For 10 crystals that contain zinc, the table gives effective hole mass and band gap as calculated with rVV10 in VASP. The mean atomic mass follows directly from each formula.

| crystal | structure | hole mass (mₑ) | mean atomic mass (u) | band gap (eV) |
|---|---|---|---|---|
| ZnPbTe2 | P3m1 | 0.38 | 131.94 | 0.3 |
| ZnSiSe3 | Cm | 0.52 | 66.08 | 0.3 |
| Zn2Al2Se5 | P-3m1 | 0.60 | 64.40 | 0.4 |
| Zn2HgS3 | P1 | 0.67 | 71.25 | 0.7 |
| ZnGeSn2O4 | P4/nmm | 1.31 | 54.93 | 0.8 |
| Zn5HgS6 | P1 | 0.56 | 59.99 | 0.9 |
| ZnHg2S3 | P1 | 1.24 | 93.79 | 1.0 |
| ZnGeO2 | P2_1/m | 1.24 | 42.50 | 1.0 |
| ZnGeO2 | P4/nmm | 0.93 | 42.50 | 1.2 |
| ZnSn3O4 | P4mm | 1.00 | 60.69 | 1.2 |

Averaged over the 4 crystals that contain oxygen, the band gap is 1.1 eV, against 0.6 eV for the others. As a rule, where the band gap is larger, the effective hole mass is larger too. Against this tendency, ZnGeO2 (P4/nmm) has a larger band gap than ZnGeSn2O4 (1.2 eV against 0.8 eV) and yet a smaller effective hole mass (0.93 mₑ against 1.31 mₑ). The tendency also fails for Zn5HgS6 and Zn2HgS3: with 0.9 eV against 0.7 eV, Zn5HgS6 has a larger band gap, while its effective hole mass of 0.56 mₑ is smaller than Zn2HgS3's 0.67 mₑ.